## Fermi velocity and density of states near the Fermi level across crystals of space group P4/mmm, calculated values

The Fermi velocity and density of states near the Fermi level of 10 crystals of space group P4/mmm are tabulated below. I obtained them from calculations with LDA (VWN), carried out in FLEUR MaX-R8.1. The crystal structures were relaxed beforehand with r2SCAN.

<table>
<tr><th>crystal</th><th>mean Fermi velocity (×10⁵ m/s)</th><th>DOS within 0.2 eV of the Fermi level (states/eV per atom)</th></tr>
<tr><td>CaNiO2</td><td>2.313</td><td>0.69</td></tr>
<tr><td>TiNbCN</td><td>7.075</td><td>0.39</td></tr>
<tr><td>ZrNbCN</td><td>7.595</td><td>0.37</td></tr>
<tr><td>HfNbCN</td><td>7.824</td><td>0.36</td></tr>
<tr><td>CaMnO2</td><td>2.614</td><td>0.36</td></tr>
<tr><td>VO2F</td><td>3.087</td><td>0.30</td></tr>
<tr><td>CdHgS2</td><td>5.274</td><td>0.29</td></tr>
<tr><td>HgPd</td><td>9.761</td><td>0.28</td></tr>
<tr><td>ZrHfSi2</td><td>3.813</td><td>0.25</td></tr>
<tr><td>AlCuPt2</td><td>6.254</td><td>0.19</td></tr>
</table>

CaNiO2 has the highest density of states near the Fermi level in the table, at 0.69 states/eV per atom, and AlCuPt2 the lowest density of states near the Fermi level, at 0.19 states/eV per atom. I see no clear relation between Fermi velocity and density of states near the Fermi level in this table. Averaged over the 3 crystals that contain oxygen, the density of states near the Fermi level is 0.45 states/eV per atom, against 0.30 states/eV per atom for the rest. The series TiNbCN 0.39 states/eV per atom, ZrNbCN 0.37 states/eV per atom, HfNbCN 0.36 states/eV per atom changes one element down a group of the periodic table, and each step lowers the density of states near the Fermi level.